**Calculated density and mean nearest-neighbour distance for a set of crystals that contain zinc**

The table lists density and mean nearest-neighbour distance for 9 crystals that contain zinc, calculated at the SevenNet-l3i5 level with SevenNet. The mean atomic mass is not a calculated result but follows from the formula.

```
crystal            density (g/cm³)  mean atomic mass (u)  mean nearest-neighbour distance (Å)
ZnHgPb6Te8 (P2/m)            7.604                158.12                               2.9967
Hf3Zn (Pmm2)                12.152                150.21                               3.0078
ZnCdTe2 (R3m)                5.462                108.25                               2.7357
ZnAl2Ga2Pt (R3m)             6.943                 75.64                               2.5534
ZnCuAgSnS4 (I-4)             4.573                 60.47                               2.3812
Zn6WTeN8 (Pm)                6.600                 50.99                               1.9717
Zn2SnO4 (Pbam)               6.137                 44.78                               1.9820
ZnSiO3 (Pbcm)                3.254                 28.29                               1.7016
Mg3ZnO4 (Cm)                 3.419                 25.29                               1.9924
```

The mean nearest-neighbour distance ranges from 1.7016 Å for ZnSiO3 to 3.0078 Å for Hf3Zn. A higher mean atomic mass tends to go with a larger mean nearest-neighbour distance. Counter to this, the mean nearest-neighbour distance of Zn6WTeN8 (1.9717 Å) is smaller than that of Mg3ZnO4 (1.9924 Å), although Zn6WTeN8 has the higher mean atomic mass (50.99 u against 25.29 u).